**A survey of elastic constant C11, Debye temperature, formation energy and longitudinal speed of sound in crystals of space group P3m1**

What follows is a table of 8 crystals of space group P3m1, each given with its elastic constant C11, Debye temperature, formation energy and longitudinal speed of sound. None of these figures was measured: they come from calculations with PBE, carried out in VASP.

<table>
<tr><th>crystal</th><th>C11 (GPa)</th><th>elastic Debye temperature (K)</th><th>formation energy (eV/atom)</th><th>longitudinal speed of sound (km/s)</th></tr>
<tr><td>MgCd2SeS2</td><td>78.8</td><td>229</td><td>-0.8578</td><td>4.212</td></tr>
<tr><td>AlRh</td><td>239.5</td><td>383</td><td>-0.3770</td><td>5.493</td></tr>
<tr><td>Zn3CdSe2S2</td><td>89.8</td><td>265</td><td>-0.6810</td><td>4.359</td></tr>
<tr><td>Zn2Hg2SeS3</td><td>80.8</td><td>212</td><td>-0.4171</td><td>3.708</td></tr>
<tr><td>AlGa2As3</td><td>124.4</td><td>342</td><td>-0.3941</td><td>5.065</td></tr>
<tr><td>Cd4TeSeS2</td><td>64.8</td><td>182</td><td>-0.5557</td><td>3.551</td></tr>
<tr><td>K2Sn2SbAs</td><td>45.5</td><td>185</td><td>-0.3613</td><td>3.177</td></tr>
<tr><td>ZnCd2HgS4</td><td>77.7</td><td>217</td><td>-0.5215</td><td>3.924</td></tr>
</table>

The formation energy does not appear to follow the elastic constant C11 in any recognisable way here.